Below we give the band gaps for 17 crystals that contain phosphorus, as calculated with PBE0@PBE in GPAW. All calculations use structures that we first relax with PBEsol. We obtain the mean atomic mass from the chemical formula, not from the calculations.

| crystal | structure | mean atomic mass (u) | band gap (eV) |
|---|---|---|---|
| Ga6SbAs2P3 | Cm | 65 | 1.692 |
| OsAsP | P2/m | 99 | 1.803 |
| CaMg2BiP | P3m1 | 66 | 1.904 |
| Ga4SbAsP2 | I-4 | 67 | 2.055 |
| AlIn4SbP4 | I-4 | 73 | 2.160 |
| Al2In2As3P | Cm | 67 | 2.242 |
| NaPdPSe4 | I4/mcm | 68 | 2.270 |
| Zn2PI | R3m | 72 | 2.492 |
| K4BeP2 | R-3m | 32 | 2.565 |
| Al5GaP6 | Pm | 33 | 2.904 |
| Al3InP4 | Pm | 40 | 2.991 |
| Al3As2P | P6_3mc | 44 | 2.999 |
| Al3GaP4 | Cm | 34 | 3.040 |
| Al5InAs2P4 | Cm | 44 | 3.050 |
| Li3PS4 | I-42m | 23 | 4.758 |
| AlPO4 | C222_1 | 20 | 8.140 |
| AlPO4 | P3_121 | 20 | 8.386 |

The largest band gap belongs to AlPO4 (P3_121) (8.386 eV) and the smallest band gap to Ga6SbAs2P3 (1.692 eV). The mean atomic mass and the band gap run in opposite directions: where the mean atomic mass is higher, the band gap is usually smaller. Compared with Ga6SbAs2P3, Zn2PI has a higher mean atomic mass (72 u against 65 u), yet a larger band gap (2.492 eV against 1.692 eV), contrary to the trend.